For 8 crystals of space group Cm the table gives minimum direct gap, effective electron mass and mean nearest-neighbour distance. The numbers were calculated with LDA, run in CP2K.

```json
[
  {"crystal": "AlGaIn3As3P2", "minimum direct gap (eV)": 0.38, "electron mass (mₑ)": 0.039, "mean nearest-neighbour distance (Å)": 2.45},
  {"crystal": "In4Se3S", "minimum direct gap (eV)": 0.33, "electron mass (mₑ)": 0.070, "mean nearest-neighbour distance (Å)": 2.58},
  {"crystal": "AlGaInN3", "minimum direct gap (eV)": 1.43, "electron mass (mₑ)": 0.181, "mean nearest-neighbour distance (Å)": 1.93},
  {"crystal": "YAl2Ga2InP6", "minimum direct gap (eV)": 1.19, "electron mass (mₑ)": 0.213, "mean nearest-neighbour distance (Å)": 2.38},
  {"crystal": "In2Sb2Te3S3", "minimum direct gap (eV)": 0.50, "electron mass (mₑ)": 0.225, "mean nearest-neighbour distance (Å)": 2.68},
  {"crystal": "Al2GaIn2P5", "minimum direct gap (eV)": 1.55, "electron mass (mₑ)": 0.345, "mean nearest-neighbour distance (Å)": 2.38},
  {"crystal": "Al4GaBN6", "minimum direct gap (eV)": 4.18, "electron mass (mₑ)": 0.372, "mean nearest-neighbour distance (Å)": 1.77},
  {"crystal": "AlCuI3Br", "minimum direct gap (eV)": 0.78, "electron mass (mₑ)": 0.609, "mean nearest-neighbour distance (Å)": 2.64}
]
```

Minimum direct gap and mean nearest-neighbour distance roughly move against each other: where the minimum direct gap is larger, the mean nearest-neighbour distance is mostly smaller. The trend fails for In2Sb2Te3S3 and In4Se3S. In2Sb2Te3S3 leads in minimum direct gap, 0.50 eV to 0.33 eV, and yet its mean nearest-neighbour distance of 2.68 Å is larger than the 2.58 Å of In4Se3S. The same thing happens with AlCuI3Br and AlGaIn3As3P2. AlCuI3Br has the larger minimum direct gap of the two, 0.78 eV compared with 0.38 eV, and still its mean nearest-neighbour distance of 2.64 Å is larger than that of AlGaIn3As3P2, which is 2.45 Å. Looking at mean nearest-neighbour distance, the range runs from 1.77 Å for Al4GaBN6 up to 2.68 Å for In2Sb2Te3S3.

Calculations of this kind cannot show whether each of these crystals can be made, and some of them exist only on paper.